Films that contain titanium, maximum atomic spin moment, work function and surface energy

The table lists the maximum atomic spin moment, work function and surface energy of 9 films that contain titanium, calculated with PBEsol in VASP 6.6.1.

```
crystal	crystal structure	film	max. spin moment of an atom (μB)	work function (eV)	surface energy (J/m²)
TiAg3(111)	Cu3Au type	7.1 Å	1.31	4.3	1.1
Ti2ZnAg(110)	P4/mmm	4.0 Å	0.82	4.0	1.7
TiCoO3(0001)	R-3	9.2 Å	2.55	4.9	0.9
TiFeSb(110)	half-Heusler	6.2 Å	1.61	4.2	1.7
TiRuO4(010)	Cmmm	9.9 Å	0.77	5.5	0.8
TiTaO4(010)	Cmmm	13.5 Å	0.54	4.3	0.6
TiVNiGe(100)	Pmn2_1	6.3 Å	1.58	4.5	2.0
Ti2CrN3(001)	Immm	17.5 Å	2.11	3.4	2.8
TiSbO3(11-20)	R3m	8.5 Å	0.37	3.3	0.3
```

A higher surface energy generally goes with a larger maximum atomic spin moment. An exception: TiVNiGe(100), with a higher surface energy than TiCoO3(0001) (2.0 J/m² against 0.9 J/m²), has a maximum atomic spin moment of 1.58 μB, which is smaller than the 2.55 μB of TiCoO3(0001). The maximum atomic spin moment ranges from 0.37 μB for TiSbO3(11-20) to 2.55 μB for TiCoO3(0001).